The following values are calculated, not measured: work function, density of states near the Fermi level and mean nearest-neighbour distance for 7 films with (101) faces, obtained with PBE in VASP.

```
crystal        crystal structure                     film  work function (eV)  DOS within 0.2 eV of the Fermi level (states/eV per atom)  mean nearest-neighbour distance (Å)
Ni2Pd(101)                I4/mmm                    5.2 Å                4.66                                                      1.864                                 2.46
Zr2Ni(101)                I4/mcm                    8.2 Å                3.52                                                      1.277                                 2.62
PdPb2(101)                I4/mcm                    6.8 Å                3.89                                                      0.781                                 2.84
La2InNi2(101)             P4/mbm                    6.9 Å                2.96                                                      0.702                                 2.69
SrNi2As2(101)             I4/mmm                    7.7 Å                4.30                                                      0.569                                 2.47
CoIrSi4(101)              P4/mmm                    6.4 Å                5.01                                                      0.487                                 2.31
Al2Cu(101)                     –  10 Å, Cu at the surface                4.52                                                      0.406                                 2.52
```

Crystals with a larger work function tend to have a smaller mean nearest-neighbour distance, although the trend is not strict. An exception is PdPb2(101): its work function (3.89 eV) is larger than that of Zr2Ni(101) (3.52 eV), yet its mean nearest-neighbour distance (2.84 Å) is larger than that of Zr2Ni(101) (2.62 Å). The largest mean nearest-neighbour distance in the table belongs to PdPb2(101) (2.84 Å), and the smallest to CoIrSi4(101) (2.31 Å).